# Table of static permittivity, refractive index and volume per atom for crystals with the spinel structure

Listed here are static permittivity, refractive index and volume per atom for 13 crystals with the spinel structure. The values were obtained from calculations with PBE in VASP 6.6.1.

```
crystal  static relative permittivity  long-wavelength refractive index  volume per atom (Å³)
MgIn2O4                           9.7                              2.00                  13.2
Al2CdS4                          11.6                              2.52                  19.9
Na2MoO4                           6.6                              1.69                  14.0
MgAl2S4                          10.7                              2.36                  19.2
Mg2TiO4                          10.3                              1.94                  10.8
Sc2ZnO4                          17.8                              2.12                  12.2
Mg2ZrO4                          10.1                              1.91                  11.8
CdAl2O4                          10.0                              1.94                  10.9
CaLu2S4                          12.6                              2.23                  26.0
Mg2SiO4                           8.1                              1.74                   9.6
MgAl2O4                           8.5                              1.75                   9.7
Mg2SnO4                          10.0                              1.97                  11.6
ZnAl2O4                           9.3                              1.86                   9.8
```

Where the volume per atom is larger, the refractive index is usually higher too. One exception is given by Na2MoO4 and Mg2TiO4, with values of volume per atom of 14.0 Å³ and 10.8 Å³ and values of refractive index of 1.69 and 1.94. Here the crystal with the larger volume per atom, Na2MoO4, has the lower refractive index. The largest volume per atom in the table is found for CaLu2S4 (26.0 Å³), the smallest for Mg2SiO4 (9.6 Å³). Averaged over the 3 crystals that contain sulfur, the volume per atom is 21.7 Å³. The remaining crystals average 11.4 Å³.